Debye temperature and elastic constant C44 for crystals that contain bismuth

Here are Debye temperature and elastic constant C44 for 13 crystals that contain bismuth. The calculations used PET-OMAD-S and were carried out in UPET. Whether all of these crystals can be made is not shown by these calculations. Some have never been made.

| crystal | elastic Debye temperature (K) | C44 (GPa) |
|---|---|---|
| Bi4S3 (R-3m) | 161 | 25.77 |
| NaBiS2 (R-3m) | 256 | 26.93 |
| Li2NbBiO6 (R-3) | 504 | 82.83 |
| Ca3BiN (Pm-3m) | 370 | 52.92 |
| LuScPt2Bi2 (R3m) | 224 | 43.44 |
| VBi2PO8 (I-4) | 358 | 40.82 |
| Li2NbBiO6 (R3) | 500 | 82.43 |
| TlBiSe2 (R-3m) | 165 | 28.97 |
| Sr6BiAsN2 (Fm-3m) | 312 | 38.85 |
| Na3BiSe4 (I-43m) | 139 | 6.26 |
| Ga2BiP (I-42d) | 245 | 40.14 |
| BaBi3 (Cu3Au type) | 151 | 26.66 |
| MgNiBi (half-Heusler) | 273 | 39.06 |

The Debye temperature ranges from 139 K for Na3BiSe4 to 504 K for Li2NbBiO6 (R-3). A higher Debye temperature tends to go with a higher elastic constant C44. Sr6BiAsN2 and LuScPt2Bi2 run against this tendency. The Debye temperature of Sr6BiAsN2 is higher, at 312 K against 224 K. Yet its elastic constant C44 is lower, at 38.85 GPa against 43.44 GPa. The 3 crystals that contain oxygen have a mean Debye temperature of 454 K. The others have a mean of 230 K.